**Mean nearest-neighbour distance and minimum direct gap of crystals of four elements**

The table below lists the mean nearest-neighbour distance and minimum direct gap of 12 crystals of four elements, all calculated with SCAN+rVV10 in VASP.

```
crystal      structure  mean nearest-neighbour distance (Å)  minimum direct gap (eV)
CdSnPb2Se4         R3m                               2.9539                     0.47
CdAg2SiTe4       I-42m                               2.6254                     0.49
Cd5HgSe2S4        P3m1                               2.5551                     0.64
Al3CuAs2Te2      P-4m2                               2.4904                     0.99
MgCd3Se2S2         R3m                               2.5495                     1.27
InB4Sb4P           I-4                               2.1919                     1.32
MgGaInS4           R3m                               2.4250                     1.38
CuAg2PS4           I-4                               2.2050                     1.67
SrCaSn2O6       P4/mmm                               2.1828                     2.43
Li2CuPS4           I-4                               2.1727                     2.47
Y2CN2O2          P-3m1                               1.7920                     4.20
Ba2LaSbO6        Fm-3m                               2.2339                     4.93
```

No crystal here goes above the mean nearest-neighbour distance of CdSnPb2Se4, which is 2.9539 Å, or below that of Y2CN2O2, which is 1.7920 Å. A larger mean nearest-neighbour distance mostly goes with a smaller minimum direct gap in this table, although the trend is not strict. Ba2LaSbO6 goes against this: its mean nearest-neighbour distance is larger than that of SrCaSn2O6 (2.2339 Å against 2.1828 Å), yet its minimum direct gap is larger (4.93 eV against 2.43 eV). InB4Sb4P and Ba2LaSbO6 have nearly the same mean nearest-neighbour distance (2.1919 Å and 2.2339 Å), but their minimum direct gap differs clearly (1.32 eV against 4.93 eV).